### Table of band gap and formation energy for crystals that contain tin

Calculations with SOGGA11 in VASP were carried out for 6 crystals that contain tin, and the resulting band gap and formation energy are collected below.

```
crystal     structure  band gap (eV)  formation energy (eV/atom)
Hf3SnO8            P2            4.0                       -2.74
Hf3SnS8            P2            0.7                       -1.09
ZnSnAs2         I-42d            0.2                       -0.13
Si2Sn        I4_1/amd            0.0                        0.14
V2SnC        P6_3/mmc            0.0                       -0.56
CuAuPd4Sn2       Pmmm            0.0                       -0.40
```

On the whole, the band gap is smaller where the formation energy is higher, although the tendency is not strict. The tendency does not hold for ZnSnAs2 compared with V2SnC. With formation energy values of -0.13 eV/atom and -0.56 eV/atom, their band gaps are 0.2 eV and 0.0 eV, so the band gap of ZnSnAs2 is larger.